For 9 crystals of three elements, the densities were calculated with LDA using VASP 6.6.1, and the table gives the results. The mean atomic mass comes from the chemical formula, not from the calculations.

| crystal | density (g/cm³) | mean atomic mass (u) |
|---|---|---|
| Mg2FeH6 (Fm-3m) | 2.98 | 12 |
| AlClO (Pmmn) | 3.05 | 26 |
| NaMgF3 (cubic perovskite) | 3.13 | 21 |
| NaFeN (P6_3mc) | 4.29 | 31 |
| YAlCu (P-62m) | 5.52 | 60 |
| LaAgS2 (P4/mmm) | 5.83 | 78 |
| LaMgO3 (cubic perovskite) | 6.14 | 42 |
| SrIrSe3 (cubic perovskite) | 7.24 | 103 |
| SrPtAs (P6_3/mmc) | 8.72 | 119 |

The highest density in the table belongs to SrPtAs, at 8.72 g/cm³, and the lowest to Mg2FeH6, at 2.98 g/cm³. The mean atomic mass and the density mostly rise together across the table. AlClO and NaMgF3 run against this tendency: AlClO has the higher mean atomic mass (26 u against 21 u), yet its density is lower, 3.05 g/cm³ against 3.13 g/cm³. Density is the mean atomic mass divided by the volume per atom. With mass in u and volume in Å³, multiplying by 1.6605 gives g/cm³.